Data on change in volume per atom and maximum gap near the Fermi level for point defects in crystals that contain antimony

For 12 point defects in crystals that contain antimony, the table reports change in volume per atom and maximum gap near the Fermi level. All entries come from r2SCAN calculations run in VASP.

```
crystal,crystal structure,defect,change in volume (%),max. gap near the Fermi level (eV)
B3Sb2As,P3m1,12.5% C,-7.14,0.568
KSb2,C2/m,25% Sr,-4.64,0.249
AlInSbP,R3m,"Ge-doped, cell of 28 atoms",-1.68,0.525
Li2TaSbO6,R3,"Ti-doped, cell of 40 atoms",-0.50,3.471
LiZnSb,half-Heusler,"Sn-doped, cell of 24 atoms",-0.28,0.937
AlGa3Sb4,P3m1,6.25% Sn,-0.08,0.243
Mg3Sb2,P-3m1,"Sn-doped, cell of 30 atoms",-0.02,0.359
B3SbAs2,P3m1,"Se-doped, cell of 24 atoms",0.66,0.486
Al4GaSb5,Imm2,10% Te,0.76,1.110
Al3Ga2InSb6,P3m1,"Cd-doped, cell of 36 atoms",0.76,0.317
AlGa2SbAs2,P3m1,"Cd-doped, cell of 24 atoms",1.26,0.273
K2NbSbO6,Pmm2,"Ba-doped, cell of 40 atoms",2.89,0.866
```

Here, maximum gap near the Fermi level and change in volume per atom show no consistent connection. Among all entries, Ba-doped K2NbSbO6 shows the largest change in volume per atom (2.89 %) and B3Sb2As with 12.5% C the smallest (-7.14 %).